Here we compare 6 crystals that contain titanium. We calculate their densities of states near the Fermi level with PW91, using PySCF. Before these calculations, we relax the crystal structures with r2SCAN. The formula fixes the mean atomic mass, so no calculation enters it.

| crystal | structure | DOS within 0.2 eV of the Fermi level (states/eV per atom) | mean atomic mass (u) |
|---|---|---|---|
| TiTaRu2 | P4/mmm | 0.8 | 107.74 |
| TiNbRu2 | P4/mmm | 0.8 | 85.73 |
| TiH2 | rutile | 0.3 | 16.63 |
| TiH2 | I4/mmm | 0.4 | 16.63 |
| TiH2 | fluorite | 0.6 | 16.63 |
| TiAlRu2 | P4/mmm | 0.6 | 69.25 |

The 3 crystals that contain hydrogen have a mean density of states near the Fermi level of 0.4 states/eV per atom, while the others average 0.7 states/eV per atom. On the whole, the crystals with the higher mean atomic mass also have the higher density of states near the Fermi level.